The Poisson's ratio and density shown for the following 9 crystals of space group R-3m were obtained by calculation, with LDA as the method and CP2K 2026.2 as the code. The densities here are likely slightly too high, since LDA usually gives volumes slightly smaller than measured.

```
crystal,Poisson's ratio,density (g/cm³)
Pb2TeS,0.2538,8.5
YInN2,0.2888,7.4
CdSnAs2,0.3180,7.3
In2SbP,0.3333,6.8
GeSb2Te2Se2,0.2647,6.6
Sc2Te2Se,0.2158,5.6
As3P,0.2082,5.5
Sb2S3,0.2306,5.0
AsP3,0.1796,4.1
```

Crystals with a higher Poisson's ratio tend to have a higher density as well. For In2SbP and Pb2TeS, the relation is reversed. The Poisson's ratio of In2SbP is higher (0.3333 against 0.2538), but its density is lower (6.8 g/cm³ against 8.5 g/cm³). The density is highest for Pb2TeS and lowest for AsP3, with values of 8.5 g/cm³ and 4.1 g/cm³. On average, the density is 5.5 g/cm³ for the 3 crystals that contain phosphorus, and 6.7 g/cm³ for the rest.